Below are maximum shift of a host atom and outward shift of the neighbours of 9 point defects in crystals that contain gallium. None of the values is measured. They were computed in tblite with GFN1-xTB.

\begin{tabular}{lrrrr}
\hline
crystal & crystal structure & defect & max. shift of a host atom (Å) & mean outward shift of neighbours (Å) \\
\hline
Al3Ga5As8 & P3m1 & Ga-on-Al antisite (site 3 of 3), cell of 48 atoms & 0.07 & 0.1 \\
AlGa2As2P & Imm2 & P-on-As antisite, cell of 30 atoms & 0.05 & 0.0 \\
AlGa5As4P2 & R3 & Al-on-Ga antisite (next to 4 As), cell of 24 atoms & 0.08 & -0.1 \\
Al2Ga3As5 & R3m & Al vacancy (site 1 of 2), cell of 39 atoms & 0.21 & -0.1 \\
Al6GaAs6P & Imm2 & Al vacancy (site 3 of 6), cell of 27 atoms & 0.17 & -0.1 \\
GaAs & I-4m2 & As vacancy, +1\% biaxial strain in the (001) plane, cell of 31 atoms & 0.69 & -0.2 \\
Al2GaAs3 & Imm2 & As vacancy (next to 3 Al and 1 Ga), cell of 29 atoms & 0.89 & -0.5 \\
Al5Ga2As7 & C2 & As vacancy (site 2 of 4), cell of 27 atoms & 0.91 & -0.5 \\
Ga2InAs3 & Imm2 & As vacancy (next to 2 Ga and 2 In), cell of 29 atoms & 0.68 & -0.5 \\
\hline
\end{tabular}

The outward shift of the neighbours and the maximum shift of a host atom tend to move in opposite directions. Crystals with a larger outward shift of the neighbours mostly have a smaller maximum shift of a host atom. The Ga-on-Al antisite in Al3Ga5As8 and the P-on-As antisite in AlGa2As2P form an exception. The Ga-on-Al antisite in Al3Ga5As8 has a larger outward shift of the neighbours (0.1 Å against 0.0 Å). Its maximum shift of a host atom is larger all the same (0.07 Å against 0.05 Å). For maximum shift of a host atom, the As vacancy in Al5Ga2As7 leads with 0.91 Å. The P-on-As antisite in AlGa2As2P comes last with 0.05 Å.